The table covers 13 films that contain oxygen. Its columns give the mean nearest-neighbour distance and surface energy, computed with PET-OMAD-S in UPET 0.3.1.

| crystal | crystal structure | film | mean nearest-neighbour distance (Å) | surface energy (J/m²) |
|---|---|---|---|---|
| CaCrO4(110) | I4_1/amd | 5.2 Å | 1.7482 | 0.44 |
| SnSiO4(100) | I-4 | 10.5 Å | 1.6948 | 0.63 |
| CdO(110) | zinc blende | 7.2 Å | 2.1222 | 0.82 |
| ZrTiO4(100) | Pmma | 5.8 Å | 1.9122 | 0.86 |
| HfTiO4(100) | I-4m2 | 5.9 Å | 1.8833 | 0.87 |
| LiNbO3(11-20) | R3c | 5.2 Å | 1.8715 | 0.99 |
| SrHfO3(100) | I4/mcm | 5.8 Å | 2.0735 | 1.15 |
| ZrO2(100) | P4_2/nmc | 10.8 Å | 2.0257 | 1.19 |
| MgZnO2(11-20) | P3m1 | 8.2 Å | 1.9236 | 1.25 |
| MoO2(001) | P4_2/mnm | 5.4 Å | 1.8967 | 1.38 |
| HfGeO4(010) | Cmmm | 10.0 Å | 1.9339 | 1.40 |
| MgO(110) | zinc blende | 6.4 Å | 1.9152 | 1.44 |
| Al2O3(0001) | R-3c | 8.7 Å | 1.7975 | 1.78 |

Sorting by mean nearest-neighbour distance does not sort by surface energy. In this set they seem unrelated.